### Crystals that contain iron and their maximum atomic spin moment and formation energy

We calculated the maximum atomic spin moment and formation energy of 13 crystals that contain iron. The method was r2SCAN. The calculations ran in GPAW 26.7.0. Note the difference between the columns. The mean atomic mass follows from the formula, not from the calculations.

| crystal | structure | max. spin moment of an atom (μB) | mean atomic mass (u) | formation energy (eV/atom) |
|---|---|---|---|---|
| GaFe | CsCl type | 2.421 | 63 | 0.103 |
| GaFe3 | Cu3Au type | 2.574 | 59 | −0.130 |
| ScFeCo | Imma | 2.636 | 53 | −0.305 |
| InFe6Si | R-3m | 2.687 | 60 | 0.003 |
| AlGaFe2Co4 | P4/nmm | 2.917 | 56 | −0.340 |
| FePdTe2 | P-3m1 | 3.001 | 104 | −0.125 |
| Fe12CoNiPt2 | I4/mmm | 3.037 | 74 | −0.130 |
| Fe2Ni9Pt | Cmmm | 3.131 | 70 | −0.094 |
| Fe3Co3Pt2 | P-4m2 | 3.153 | 92 | −0.176 |
| FeS | rock salt | 3.519 | 44 | −0.298 |
| MnFeBi2O6 | R-3 | 3.533 | 62 | −1.488 |
| Ba2FeF6 | I4/mmm | 3.586 | 49 | −3.539 |
| La3Al2FeO9 | Cmmm | 4.089 | 45 | −3.274 |

- Compare the maximum atomic spin moment with the formation energy. Where the maximum atomic spin moment is larger, the formation energy tends to be lower.
- The tendency does not hold for Fe2Ni9Pt and ScFeCo. The maximum atomic spin moment of Fe2Ni9Pt is 3.131 μB, that of ScFeCo is 2.636 μB. The formation energy of Fe2Ni9Pt is −0.094 eV/atom, that of ScFeCo is −0.305 eV/atom, so it is higher for Fe2Ni9Pt.
- The maximum atomic spin moment of MnFeBi2O6 is 3.533 μB, close to the 3.586 μB of Ba2FeF6. Yet the formation energy of MnFeBi2O6 is −1.488 eV/atom, while that of Ba2FeF6 is −3.539 eV/atom.
- Take the 3 crystals that contain gallium. Their maximum atomic spin moments average 2.637 μB. The remaining crystals average 3.237 μB.